# Values of minimum direct gaps calculated for crystals with the zinc-blende structure

Below are the minimum direct gaps of 13 crystals with the zinc-blende structure, obtained from G0W0@PBEsol calculations in VASP 6.6.1. Geometries come from a separate, earlier relaxation with PBEsol. The mean atomic mass is independent of the calculations, being determined by the formula.

```
crystal	minimum direct gap (eV)	mean atomic mass (u)
PbSe	1.6	143.09
CdSe	1.2	95.69
BaO	4.9	76.66
AgCl	2.6	71.66
SnC	1.3	65.36
ZrC	0.5	51.62
BeSe	5.8	43.99
GeC	4.4	42.32
GaN	2.9	41.87
BP	4.3	20.89
BeS	7.1	20.54
SiC	5.6	20.05
BN	11.1	12.41
```

The smallest minimum direct gap, 0.5 eV, belongs to ZrC, and the largest, 11.1 eV, to BN. The minimum direct gap broadly decreases as the mean atomic mass increases across the table.

One departure from this trend concerns PbSe and ZrC. Although the mean atomic mass of PbSe is higher (143.09 u versus 51.62 u), its minimum direct gap is larger (1.6 eV versus 0.5 eV). Comparing BaO with GaN gives a further deviation, since BaO combines the higher mean atomic mass (76.66 u, against 41.87 u for GaN) with the larger minimum direct gap (4.9 eV, against 2.9 eV).